For 9 crystals that contain indium we calculated the formation energies with optB88-vdW, using CP2K. The results are collected in the table below. The column for mean atomic mass requires no calculation, since it is fixed by the formula of each crystal.

| crystal | structure | formation energy (eV/atom) | mean atomic mass (u) |
|---|---|---|---|
| Al3GaIn2Sb6 | Cm | -0.20 | 92.6 |
| Al3GaIn2As6 | Cm | -0.42 | 69.2 |
| ZnInAsSe | R3m | -0.43 | 83.5 |
| InAuPd2Sn | P3m1 | -0.28 | 128.7 |
| Al3In2Sb2As3 | R3m | -0.31 | 77.9 |
| In5CuSe8 | F-43m | -0.49 | 90.7 |
| Lu3InN | Pm-3m | -1.10 | 130.7 |
| InAgTcCl6 | R3 | -0.95 | 59.2 |
| In3Pt2Sn | R3m | -0.41 | 142.2 |

At -0.20 eV/atom, the formation energy of Al3GaIn2Sb6 is the highest in the set. The lowest value, -1.10 eV/atom, belongs to Lu3InN. For the crystals in the table, the formation energy and the mean atomic mass appear to be unrelated. Separating the table into the 3 crystals that contain aluminium and the others gives mean formation energies of -0.31 eV/atom and -0.61 eV/atom respectively. These calculations cannot establish whether every crystal considered here can actually be synthesised. Some are known only as hypothetical structures.